**Table of maximum shift of a host atom, outward shift of the neighbours and defect formation energy for point defects in crystals that contain arsenic**

MACE 0.3.16 calculations with MACE-MPA-0 gave the maximum shift of a host atom, outward shift of the neighbours and defect formation energy of the 11 point defects in crystals that contain arsenic tabulated below.

| crystal | crystal structure | defect | max. shift of a host atom (Å) | mean outward shift of neighbours (Å) | defect formation energy (eV) |
|---|---|---|---|---|---|
| Ca3VAs2C | P-6m2 | As-on-C antisite, cell of 28 atoms | 0.7 | 0.66 | −2.2 |
| In2SbAs | R-3m | As vacancy, cell of 27 atoms | 0.4 | 0.36 | 0.3 |
| SbAs | R3m | Sb vacancy, cell of 31 atoms | 0.3 | 0.25 | 1.1 |
| B12AsP | R3m | B vacancy (site 3 of 4), cell of 55 atoms | 0.2 | 0.04 | 2.5 |
| BaSrPt2As2 | P-3m1 | Ba-on-Sr antisite, cell of 24 atoms | 0.0 | 0.03 | 0.2 |
| AlGa3In2As6 | Cm | As-on-In antisite (site 2 of 2), cell of 24 atoms | 0.1 | −0.05 | 1.3 |
| Al5As2P3 | R3m | P-on-As antisite (site 2 of 2), cell of 30 atoms | 0.1 | −0.07 | −0.4 |
| Al2Ga3SbAs4 | R3m | Al vacancy (next to 4 As), cell of 29 atoms | 0.2 | −0.18 | 3.2 |
| Ga7InAs8 | Cm | Ga vacancy (site 6 of 7), cell of 31 atoms | 0.3 | −0.24 | 2.4 |
| Al3Sb2As | Imm2 | Al vacancy (next to 1 As and 3 Sb), cell of 29 atoms | 0.3 | −0.25 | 1.8 |
| Al3As2P | P3m1 | P vacancy (site 1 of 2), cell of 35 atoms | 0.4 | −0.28 | 3.7 |

As a rule, the defect formation energy is lower where the outward shift of the neighbours is larger. Against this, the Sb vacancy in SbAs has a larger outward shift of the neighbours than the P-on-As antisite in Al5As2P3 (0.25 Å against −0.07 Å) but a higher defect formation energy (1.1 eV against −0.4 eV). The defect formation energy ranges from −2.2 eV for the As-on-C antisite in Ca3VAs2C to 3.7 eV for the P vacancy in Al3As2P. The energies given are for neutral defects, taking the pure elements as the source and sink of exchanged atoms.